Calculations with LDA in Quantum ESPRESSO gave the maximum atomic spin moment, density of states near the Fermi level and degree of spin polarisation near the Fermi level of 10 crystals of two elements, which the table reports. All calculations start from structures relaxed earlier with rev-vdW-DF2. Unlike the other columns, the mean atomic mass comes directly from the formula.

```
crystal,mean atomic mass (u),max. spin moment of an atom (μB),DOS within 0.2 eV of the Fermi level (states/eV per atom),degree of spin polarisation (%)
CuCl2 (Pnnm),44.82,0.237,0.90,2
FeCl3 (P6_3/mcm),40.55,0.939,0.72,99
FeI3 (P6_3/mcm),109.14,1.103,0.98,70
CrS2 (I-42d),38.71,1.723,0.55,54
CrSe2 (CdI2 type),69.98,2.293,0.62,75
CrTe2 (P-3m1),102.40,2.566,0.54,55
FeI2 (CdI2 type),103.21,3.391,1.25,99
FeBr2 (rutile),71.88,3.429,1.33,100
FeCl2 (R-3m),42.25,3.438,0.82,100
FeCl2 (P-3m1),42.25,3.439,0.82,100
```

As a tendency, the crystals with the higher degrees of spin polarisation near the Fermi level also have the larger maximum atomic spin moments. FeCl3 and CrTe2 depart from this tendency. The degree of spin polarisation near the Fermi level of FeCl3 is higher (99 % against 55 %), but its maximum atomic spin moment is smaller (0.939 μB against 2.566 μB). The 6 crystals that contain iron have a mean degree of spin polarisation near the Fermi level of 95 %, the others a mean of 46 %.